Worked example: maximum atomic spin moment, distance to the site's neighbours, change in volume per atom and maximum gap near the Fermi level of cadmium-doped crystals

The table lists the maximum atomic spin moment, distance to the site's neighbours, change in volume per atom and maximum gap near the Fermi level of 13 cadmium-doped crystals. All values were calculated with r2SCAN in VASP.

```
crystal	crystal structure	defect	max. spin moment of an atom (μB)	mean distance to neighbours (Å)	change in volume (%)	max. gap near the Fermi level (eV)
Y3InN4	R-3m	Cd-doped, cell of 32 atoms	0.1	2.483	-0.4	1.42
NaIO2F2	Cmcm	Cd-doped, cell of 24 atoms	0.2	2.252	1.1	2.77
Sc2Si2O7	Fd-3m	Cd-doped, cell of 44 atoms	0.1	2.138	1.2	4.16
AlAgS2	I-42d	Cd-doped, cell of 32 atoms	0.1	2.509	1.8	2.29
MgMnCr4Se8	F-43m	Cd-doped, cell of 28 atoms	4.3	2.754	1.9	0.36
Sc2GaInO6	R3	Cd-doped, cell of 40 atoms	0.1	2.245	2.4	3.41
Al2GaInS6	R3	Cd-doped, cell of 30 atoms	0.1	2.658	2.7	1.79
AlN	wurtzite	Cd-doped, cell of 36 atoms	0.2	2.171	2.8	3.98
GaInO3	P6_3/mmc	Cd-doped, cell of 30 atoms	0.2	2.143	3.1	1.70
CoCO3	R-3c	Cd-doped, cell of 40 atoms	2.7	2.263	3.2	1.50
LiMnF3	R-3	Cd-doped, cell of 40 atoms	4.6	2.421	4.5	1.53
Al2O3	R3m	Cd-doped, cell of 35 atoms	0.3	2.083	4.6	4.23
Al2SiO5	Pnma	Cd-doped, cell of 32 atoms	0.2	2.167	5.4	4.67
```

Crystals with a larger maximum gap near the Fermi level mostly have a smaller distance to the site's neighbours. The trend fails for Cd-doped NaIO2F2 and Cd-doped GaInO3. Their maximum gap near the Fermi level values are 2.77 eV and 1.70 eV. Their distance to the site's neighbours values are 2.252 Å and 2.143 Å. The distance to the site's neighbours of Cd-doped NaIO2F2 is larger, although its maximum gap near the Fermi level is larger. Of all the crystals, Cd-doped Al2SiO5 has the largest maximum gap near the Fermi level. It is 4.67 eV. At the other end stands Cd-doped MgMnCr4Se8, with 0.36 eV. On average, the maximum gap near the Fermi level is 3.21 eV for the crystals that contain oxygen, of which there are 7. It is 1.90 eV for the rest.